We begin with a table of 9 films with (110) faces. It shows the work function, surface energy, mean nearest-neighbour distance and density of states near the Fermi level of each crystal, calculated in the unnamed plane-wave code with r2SCAN+rVV10.

| crystal | crystal structure | film | work function (eV) | surface energy (J/m²) | mean nearest-neighbour distance (Å) | DOS within 0.2 eV of the Fermi level (states/eV per atom) |
|---|---|---|---|---|---|---|
| MgSc(110) | CsCl type | 15.1 Å | 3.9 | 1.28 | 3.084 | 1.290 |
| Cu(110) | fcc | 8.8 Å | 4.4 | 2.12 | 2.461 | 0.274 |
| NiSn(110) | Pnma | 9.6 Å | 4.5 | 1.67 | 2.497 | 0.523 |
| Nb8In(110) | I4/mmm | 13.9 Å | 4.6 | 2.85 | 2.797 | 1.077 |
| Ta2Ni3(110) | P4/nmm | 4.4 Å | 4.7 | 2.61 | 2.409 | 0.658 |
| Ta3WMo2(110) | P4/mmm | 4.5 Å | 4.7 | 3.30 | 2.659 | 1.125 |
| NiSi(110) | Pnma | 7.0 Å | 4.7 | 2.36 | 2.196 | 0.342 |
| ScAl2GaP4(110) | P4/mmm | 10.3 Å | 4.8 | 0.72 | 2.475 | 0.277 |
| BeNi(110) | CsCl type | 7.3 Å | 5.2 | 2.83 | 2.214 | 0.452 |

- Of the crystals in the table, MgSc(110) has the highest density of states near the Fermi level, 1.290 states/eV per atom, and Cu(110) has the lowest, 0.274 states/eV per atom.
- Broadly speaking, the mean nearest-neighbour distance increases with the density of states near the Fermi level in this set, so that a higher density of states near the Fermi level generally means a larger mean nearest-neighbour distance.
- Not every crystal fits this picture. For Ta2Ni3(110) the density of states near the Fermi level is 0.658 states/eV per atom, which is higher than the 0.277 states/eV per atom of ScAl2GaP4(110), but for ScAl2GaP4(110) the mean nearest-neighbour distance is 2.475 Å, and that of Ta2Ni3(110), 2.409 Å, is smaller.
- One more exception can be observed. Here NiSi(110) shows a higher density of states near the Fermi level than Cu(110), with 0.342 states/eV per atom against 0.274 states/eV per atom, while the mean nearest-neighbour distance of NiSi(110) (2.196 Å) is smaller than that of Cu(110) (2.461 Å).